## Computed band gap, effective hole mass and formation energy for crystals of four elements

Each row holds one of 12 crystals of four elements, together with its band gap, effective hole mass and formation energy. The values come from r2SCAN+D3(BJ) calculations run in VASP.

```
crystal,structure,band gap (eV),hole mass (mₑ),formation energy (eV/atom)
Bi4S4I3Cl,Pm,1.98,0.9,-0.69
GeSn3Se4S4,P1,1.86,0.6,-0.40
Ga4TeSeS2,Cm,1.41,0.4,-0.64
W2MoSe3S3,Cm,1.11,0.8,-0.82
AlB4P2N3,Cm,1.06,0.5,-0.58
Hf2Sn2SeS7,P3m1,1.04,0.5,-1.21
WMoSe3S,P2_1/m,0.99,0.9,-0.76
W2Mo2SeS7,Pm,0.98,0.7,-0.98
ZrSn3Se4S4,P-3m1,0.97,0.6,-0.82
ScSb3Te2Se4,Cm,0.75,0.8,-0.65
Hf4TeSe3S4,P1,0.72,0.3,-1.65
ZrHfTi2S8,P2/m,0.55,0.7,-1.70
```

Crystals with a higher formation energy mostly have a larger band gap as well, though the rule does not hold for every pair. Not every pair follows this. ScSb3Te2Se4 has a higher formation energy than Hf2Sn2SeS7, −0.65 eV/atom against −1.21 eV/atom, yet its band gap is smaller: 0.75 eV against 1.04 eV. The largest band gap in the table belongs to Bi4S4I3Cl, at 1.98 eV, and the smallest to ZrHfTi2S8, at 0.55 eV. For the crystals that contain hafnium, 3 in number, the mean band gap is 0.77 eV. The rest come to 1.23 eV. With formation energy values of −0.64 eV/atom and −0.65 eV/atom, Ga4TeSeS2 and ScSb3Te2Se4 are almost alike in this respect. Their band gap, however, differs clearly, at 1.41 eV and 0.75 eV.